What follows is a table of minimum direct gaps for 7 crystals that contain zinc, computed with FLEUR MaX-R8.1 at the LDA level. The geometries come from an earlier relaxation with PBEsol and were kept as they were for the present calculations. The mean atomic mass is included for reference and comes from the formula, not from the calculations.

| crystal | structure | minimum direct gap (eV) | mean atomic mass (u) |
|---|---|---|---|
| KZnSb | P6_3mc | 0.17 | 75 |
| Zn3HgSe4 | P-4m2 | 0.32 | 89 |
| LiZnSb | half-Heusler | 0.62 | 65 |
| Zn3HgS4 | P3m1 | 0.71 | 66 |
| ZnO | wurtzite | 0.75 | 41 |
| ZnSnO3 | R3c | 1.22 | 46 |
| Zn2GeSnO6 | R3 | 1.43 | 42 |

As a rule, though not without exceptions, the crystals whose minimum direct gap is larger are those whose mean atomic mass is lower. One departure from this trend is Zn3HgSe4: its minimum direct gap of 0.32 eV is larger than that of KZnSb (0.17 eV), yet its mean atomic mass, 89 u, is higher than the 75 u of KZnSb.

For the 3 crystals that contain oxygen, the mean minimum direct gap comes to 1.13 eV, against 0.46 eV for the other entries. Among the crystals listed, the largest minimum direct gap belongs to Zn2GeSnO6 (1.43 eV) and the smallest minimum direct gap to KZnSb (0.17 eV).